For 8 films with (10-10) faces I calculated minimum direct gap and ionisation energy with LDA. The runs were done in GPAW, and the results are in the table. The input structures are PBEsol-relaxed.

```
crystal,crystal structure,film,minimum direct gap (eV),ionisation energy (eV)
SiO2(10-10),P3_121,5.7 Å,3.7,8.58
GaN(10-10),wurtzite,8.3 Å,1.8,6.03
Mg4CdO5(10-10),–,"14 Å, Cd at the surface",1.4,5.83
MgO(10-10),–,"14 Å, Mg at the surface",2.9,5.79
Al4As3P(10-10),–,"14 Å, P at the surface",1.7,5.56
Sn(10-10),P6_3/mmc,"8.0 Å, H-capped",0.6,4.55
GeSn(10-10),wurtzite,"11.2 Å, H-capped",0.3,4.51
Al4SbAs3(10-10),–,"14 Å, Sb at the surface",0.8,4.48
```

In most cases, the crystal with the higher ionisation energy also has the larger minimum direct gap. GaN(10-10) and MgO(10-10) do not fit the tendency. The ionisation energy of GaN(10-10) is higher (6.03 eV against 5.79 eV), while its minimum direct gap is smaller (1.8 eV against 2.9 eV).